The table below lists the density and mean nearest-neighbour distance of 8 crystals of space group R3m, which I calculated with r2SCAN in the unnamed code.

```
crystal      density (g/cm³)  mean nearest-neighbour distance (Å)
ZrTiSi                 4.726                               2.5244
Tl8Te2SeC4S            8.274                               2.4205
Ga5Sb2P3               4.835                               2.4284
MnAg4Sn                8.729                               2.8796
CdZnS2                 4.489                               2.4016
B5As2P2N               4.085                               1.8758
AlGa4Sb4N              5.347                               2.4400
MoSi7C8                3.787                               1.8944
```

There was a general tendency for a higher density to go with a larger mean nearest-neighbour distance. One exception was Tl8Te2SeC4S: its density was higher than that of ZrTiSi (8.274 g/cm³ against 4.726 g/cm³), yet its mean nearest-neighbour distance was smaller (2.4205 Å against 2.5244 Å).